Crystals of four elements compared by density, Young's modulus, volume per atom and minimum direct gap

This table holds calculated values of density, Young's modulus, volume per atom and minimum direct gap for 11 crystals of four elements. The calculations used WC and were run in SIESTA 5.4.2.

| crystal | structure | density (g/cm³) | Young's modulus (GPa) | volume per atom (Å³) | minimum direct gap (eV) |
|---|---|---|---|---|---|
| Cs2AgBiBr6 | Fm-3m | 5.0 | 26.74 | 35.4 | 2.23 |
| Li2HgSiSe4 | I-42m | 4.9 | 32.27 | 23.6 | 1.49 |
| Mg2HgTe2Se | P3m1 | 5.1 | 33.41 | 31.9 | 0.81 |
| Na2YTe2F | Cmmm | 4.1 | 51.46 | 27.9 | 1.18 |
| NaLiCu2Se2 | P4mm | 5.0 | 51.90 | 17.6 | 0.37 |
| Zn4TeSe2S | Pmm2 | 5.1 | 65.71 | 23.4 | 0.96 |
| ZnAlSbSe | R3m | 4.6 | 66.69 | 26.6 | 0.20 |
| ZnCu2SiS4 | I-4 | 4.1 | 94.80 | 17.7 | 1.80 |
| HfTiPb2O6 | Amm2 | 9.2 | 161.00 | 13.4 | 2.58 |
| Ba2ZrPbO6 | P4/mmm | 7.2 | 207.53 | 15.3 | 1.42 |
| BaSrHf2O6 | Fm-3m | 8.0 | 274.76 | 14.1 | 3.56 |

The table shows a tendency for the volume per atom to drop as the Young's modulus rises. Na2YTe2F and Li2HgSiSe4 go against this tendency. Na2YTe2F has the higher Young's modulus (51.46 GPa against 32.27 GPa), yet its volume per atom, 27.9 Å³, is larger than that of Li2HgSiSe4, 23.6 Å³.

Another exception appears for ZnAlSbSe and NaLiCu2Se2. The Young's modulus of ZnAlSbSe is higher (66.69 GPa against 51.90 GPa), while its volume per atom of 26.6 Å³ is larger than the 17.6 Å³ of NaLiCu2Se2. The Young's modulus barely separates Na2YTe2F (51.46 GPa) from NaLiCu2Se2 (51.90 GPa), while the volume per atom does: 27.9 Å³ against 17.6 Å³. The Young's modulus spans from 26.74 GPa for Cs2AgBiBr6 to 274.76 GPa for BaSrHf2O6.